**Minimum direct gap and effective electron mass of crystals that contain sulfur**

Below are 9 crystals that contain sulfur with their minimum direct gap and effective electron mass. The values come from PBE calculations run in GPAW. The structures were relaxed with a different method, PBE+D3(BJ), before these calculations.

| crystal | minimum direct gap (eV) | electron mass (mₑ) |
|---|---|---|
| WMoS4 (P-6m2) | 1.528 | 0.56 |
| W4SeS7 (P3m1) | 1.383 | 0.54 |
| WS2 (P6_3/mmc) | 1.828 | 0.50 |
| Al4Se3S (P3m1) | 2.225 | 0.48 |
| ZrPtS4 (P2/m) | 0.796 | 0.45 |
| HfPtS4 (P2/m) | 0.901 | 0.44 |
| Sn3Se4S2 (C2/m) | 0.840 | 0.30 |
| Ga4Se3S (P3m1) | 0.992 | 0.14 |
| Ga3InSe3S (P3m1) | 0.556 | 0.12 |

Among these crystals, Al4Se3S has the largest minimum direct gap (2.225 eV) and Ga3InSe3S the smallest minimum direct gap (0.556 eV). Crystals with a larger effective electron mass tend to have a larger minimum direct gap as well.

ZrPtS4 and Ga4Se3S go against this. Although ZrPtS4 has the larger effective electron mass of the two (0.45 mₑ and 0.14 mₑ), its minimum direct gap of 0.796 eV is smaller than the 0.992 eV of Ga4Se3S. Crystals that contain tungsten, 3 in all, average 1.580 eV in minimum direct gap, against 1.052 eV for the rest.